**Calculated volume per atom and density for crystals that contain tantalum**

Below are the volume per atom and density of 15 crystals that contain tantalum. Each value was computed with PBEsol in VASP.

| crystal | volume per atom (Å³) | density (g/cm³) |
|---|---|---|
| Ti6TaNbSi8 (Pmm2) | 14.48 | 5.6 |
| Li2TaVO6 (R-3) | 9.84 | 5.8 |
| Ti2TaRuSi4 (Pmmm) | 14.20 | 7.2 |
| TiTaO4 (P4/mmm) | 9.71 | 8.3 |
| Ta2CuO6 (Cmmm) | 11.36 | 8.5 |
| Zr2TaC3 (P-3m1) | 12.08 | 9.2 |
| TaNbSiGe (Pmm2) | 16.10 | 9.7 |
| TaNbAsP (Pc) | 16.30 | 9.7 |
| TaW3Si7Ge (Imm2) | 13.81 | 10.0 |
| TaW2Si4Ge2 (Cm) | 14.20 | 10.5 |
| TaW2Mo3N6 (P3m1) | 11.78 | 10.8 |
| TiTa2C3 (C2/m) | 10.64 | 11.6 |
| ZrTaIr2Si2 (Pmn2_1) | 15.15 | 13.0 |
| Ta4WMo3N8 (C2/m) | 10.23 | 13.3 |
| Ta5NbN6 (P-6) | 11.24 | 13.3 |

TaNbAsP has the largest volume per atom in the table (16.30 Å³). The smallest volume per atom is found for TiTaO4 (9.71 Å³). The table shows no clear relation between density and volume per atom. Density is the mean atomic mass divided by the volume per atom. With the mass in u and the volume in Å³, multiplying the quotient by 1.6605 gives the density in g/cm³. Of the crystals in the table, 6 contain silicon. Their mean volume per atom is 14.66 Å³, against 11.46 Å³ for the remaining crystals.